### Calculated mean nearest-neighbour distance and elastic constant C44 of elemental crystals

Listed are 7 elemental crystals together with their mean nearest-neighbour distance and elastic constant C44. The numbers come from calculations with PBE, run in CP2K.

| crystal | structure | mean nearest-neighbour distance (Å) | C44 (GPa) |
|---|---|---|---|
| Ge | P4_32_12 | 2.5311 | 43 |
| Os | hcp | 2.6894 | 266 |
| Ga | I4/mmm | 2.9919 | 8 |
| Sn | Pm-3m | 3.1114 | 4 |
| Na | bcc | 3.6613 | 6 |
| Sc | fcc | 3.2699 | 30 |
| Cu | P6_3/mmc | 2.5775 | 40 |

The mean nearest-neighbour distance spans a range from 2.5311 Å for Ge up to 3.6613 Å for Na, which mark the smallest and largest values in the set. By and large, the mean nearest-neighbour distance and the elastic constant C44 move in opposite directions here: where the mean nearest-neighbour distance is larger, the elastic constant C44 is usually lower. There are exceptions, Os among them. Its mean nearest-neighbour distance (2.6894 Å) is larger than that of Ge (2.5311 Å), while its elastic constant C44 (266 GPa) is higher than that of Ge (43 GPa).